# Ionisation energy, band gap and electron affinity of films that contain aluminium

We calculated the ionisation energy, band gap and electron affinity of 12 films that contain aluminium with PBE+D3 in SIESTA, and the results are listed below. All calculations start from crystal structures relaxed with PBEsol.

```
crystal	crystal structure	film	ionisation energy (eV)	band gap (eV)	electron affinity (eV)
Al2O3(001)	C2/m	10.9 Å	6.62	2.80	3.82
AlInO3(11-20)	R3c	7.7 Å	6.56	1.83	4.72
LaAlO3(11-20)	R-3c	5.4 Å	5.76	3.82	1.93
AlGa2P3(100)	I-4m2	3.9 Å	5.62	2.04	3.58
AlN(10-10)	wurtzite	8.1 Å	5.61	2.66	2.95
AlGa2AsP2(11-20)	P3m1	3.9 Å	5.50	1.91	3.59
Al3AsP2(11-20)	P3m1	5.9 Å	5.28	0.28	5.00
AlAs(110)	zinc blende	10.0 Å	5.23	0.77	4.46
Al3Ga2SbAs4(11-20)	R3m	4.1 Å	5.21	1.71	3.50
Al3Ga2As3P2(100)	Imm2	7.9 Å	5.15	1.09	4.06
Al2In3As5(100)	Imm2	6.3 Å	5.07	0.51	4.56
AlSb(110)	zinc blende	8.7 Å	4.70	0.72	3.98
```

As a rule of thumb, the band gap tends to be larger where the ionisation energy is higher. There are exceptions. Not all crystals follow this pattern. The ionisation energy is higher for AlInO3(11-20) (6.56 eV) than for AlN(10-10) (5.61 eV), whereas the band gap of AlInO3(11-20) (1.83 eV) is smaller than that of AlN(10-10) (2.66 eV). With ionisation energy values of 5.28 eV and 5.21 eV, Al3AsP2(11-20) and Al3Ga2SbAs4(11-20) are hard to tell apart, but their band gap of 0.28 eV and 1.71 eV sets them clearly apart. The band gap ranges from 0.28 eV for Al3AsP2(11-20) up to 3.82 eV for LaAlO3(11-20).